# Volume per atom, minimum optical phonon frequency and formation energy for crystals of space group P3m1

Calculated volume per atom, minimum optical phonon frequency and formation energy for 15 crystals of space group P3m1 are given in the table. The calculations used r2SCAN as implemented in VASP.

```
crystal,volume per atom (Å³),min. optical phonon at Γ (cm⁻¹),formation energy (eV/atom)
GaAl3N4,10.655,138.7,-1.4331
Mg4TeSeS2,25.985,39.4,-1.4200
ScAl2GaN4,11.644,95.6,-1.4190
MgSiN2,10.809,219.2,-1.0423
Cd3SeS2,26.573,32.7,-0.7750
Cd4Se3S,28.036,28.6,-0.7584
MgBeCd2Te4,31.724,23.7,-0.5881
TiWC,12.529,179.1,-0.5530
HgCdSe2,29.326,25.1,-0.4905
MgBeHg2Te4,31.881,16.6,-0.3963
Ga2BSbAs2,21.285,61.9,-0.1547
SiGe2,21.876,71.5,0.0151
CdSiSbN,21.223,69.8,0.0205
Si5Pb,22.873,56.4,0.2316
InSbAsN,22.613,70.4,0.2767
```

The minimum optical phonon frequency and the volume per atom broadly move in opposite directions. Crystals with a higher minimum optical phonon frequency mostly have a smaller volume per atom. This does not hold for SiGe2 and CdSiSbN. Although the minimum optical phonon frequency of SiGe2 is higher (71.5 cm⁻¹ compared with 69.8 cm⁻¹), its volume per atom is larger (21.876 Å³ compared with 21.223 Å³).

Likewise, InSbAsN has a higher minimum optical phonon frequency than Ga2BSbAs2 (70.4 cm⁻¹ compared with 61.9 cm⁻¹), while the volume per atom of InSbAsN, 22.613 Å³, is larger than the 21.285 Å³ found for Ga2BSbAs2. The 5 crystals that contain nitrogen have a mean minimum optical phonon frequency of 118.7 cm⁻¹, against 53.5 cm⁻¹ for the others.